### Mean nearest-neighbour distance and in-plane Young's modulus of single layers

The following 9 single layers were calculated with PBE+D3 in GPAW 26.7.0, and the table reports their mean nearest-neighbour distance and in-plane Young's modulus.

| crystal | mean nearest-neighbour distance (Å) | in-plane Young's modulus (N/m) |
|---|---|---|
| AlBN2 | 1.540 | 148.3 |
| GaS | 2.363 | 78.0 |
| GaSe | 2.473 | 67.4 |
| GaInS2 | 2.454 | 63.9 |
| AlBSb2 | 2.263 | 56.2 |
| GaTe | 2.571 | 55.4 |
| GaInTe2 | 2.697 | 47.2 |
| SnI2 | 3.206 | 15.9 |
| PbI2 | 3.259 | 14.0 |

Of all entries, PbI2 shows the largest mean nearest-neighbour distance (3.259 Å). At the other end stands AlBN2, with 1.540 Å. A larger mean nearest-neighbour distance usually goes with a lower in-plane Young's modulus in this table. GaSe and AlBSb2 run counter to this tendency. GaSe has the larger mean nearest-neighbour distance of the two, 2.473 Å against 2.263 Å, but a higher in-plane Young's modulus, 67.4 N/m against 56.2 N/m.